# Crystals that contain arsenic: minimum direct gap, volume per atom and density

All values in the table are calculated results: the minimum direct gap, volume per atom and density of 12 crystals that contain arsenic, obtained with r2SCAN in VASP 6.6.1.

| crystal | structure | minimum direct gap (eV) | volume per atom (Å³) | density (g/cm³) |
|---|---|---|---|---|
| Al2In4Sb3As3 | Cm | 0.2 | 29.6 | 5.16 |
| In7As6P | R3 | 0.2 | 28.1 | 5.42 |
| B4AsN3 | Cm | 0.4 | 7.7 | 4.32 |
| Ga4InAs5 | I-4 | 0.7 | 23.8 | 5.36 |
| B3As2N | Imm2 | 0.9 | 10.8 | 5.01 |
| K4CdAs2 | R-3m | 1.1 | 38.4 | 2.58 |
| Al2BAs3 | I-4m2 | 1.2 | 19.7 | 4.07 |
| Al4SbAs2P | I-4 | 1.5 | 23.7 | 3.59 |
| Al2Ga3As5 | I-4m2 | 1.5 | 22.8 | 4.64 |
| B5SbAsP3 | R3m | 1.7 | 13.3 | 4.28 |
| Al5GaAs6 | P-4m2 | 1.8 | 22.8 | 3.96 |
| Al4CdAs4S | R3m | 2.1 | 23.3 | 3.94 |

Looking at the density, the two ends are In7As6P (5.42 g/cm³) and K4CdAs2 (2.58 g/cm³). When we compare the density with the minimum direct gap, we see that a higher density usually comes with a smaller minimum direct gap. One case that goes against this is B5SbAsP3 compared with K4CdAs2. With a density of 4.28 g/cm³ against 2.58 g/cm³, B5SbAsP3 has the higher density, but its minimum direct gap of 1.7 eV is larger than the 1.1 eV of K4CdAs2.